# Calculated values: formation energy, volume per atom and net spin moment per atom of crystals that contain oxygen

This table gives calculated formation energy, volume per atom and net spin moment per atom for 9 crystals that contain oxygen. The calculations used WC and were run in SIESTA.

```json
[
  {"crystal": "MnCuO2", "structure": "C2/m", "formation energy (eV/atom)": -1.259, "volume per atom (Å³)": 11.294, "net moment per atom (μB)": 1.00},
  {"crystal": "Li2CoGeO4", "structure": "P2/m", "formation energy (eV/atom)": -1.748, "volume per atom (Å³)": 8.941, "net moment per atom (μB)": 0.37},
  {"crystal": "Ba2CoNiO5", "structure": "P4/mmm", "formation energy (eV/atom)": -1.942, "volume per atom (Å³)": 13.068, "net moment per atom (μB)": 0.48},
  {"crystal": "Sr2CoNiO5", "structure": "P4/mmm", "formation energy (eV/atom)": -2.017, "volume per atom (Å³)": 11.896, "net moment per atom (μB)": 0.44},
  {"crystal": "TiMnPb2O6", "structure": "P4/mmm", "formation energy (eV/atom)": -2.026, "volume per atom (Å³)": 11.715, "net moment per atom (μB)": 0.30},
  {"crystal": "BaMn4O8", "structure": "R-3m", "formation energy (eV/atom)": -2.163, "volume per atom (Å³)": 13.205, "net moment per atom (μB)": 0.77},
  {"crystal": "Ti2NbSnO8", "structure": "Imm2", "formation energy (eV/atom)": -2.676, "volume per atom (Å³)": 11.356, "net moment per atom (μB)": 0.00},
  {"crystal": "Ti2NbVO8", "structure": "C222", "formation energy (eV/atom)": -2.910, "volume per atom (Å³)": 11.673, "net moment per atom (μB)": 0.16},
  {"crystal": "Hf3VO8", "structure": "Cmmm", "formation energy (eV/atom)": -3.316, "volume per atom (Å³)": 11.725, "net moment per atom (μB)": 0.08}
]
```

As a rule, though with some exceptions, the net spin moment per atom is larger for crystals whose formation energy is higher. The tendency does not hold for Li2CoGeO4 and BaMn4O8: Li2CoGeO4 has the higher formation energy of the two, -1.748 eV/atom against -2.163 eV/atom, but its net spin moment per atom, 0.37 μB, is smaller than that of BaMn4O8, 0.77 μB. At 1.00 μB, MnCuO2 has the largest net spin moment per atom in the table, and Ti2NbSnO8, at 0.00 μB, has the smallest.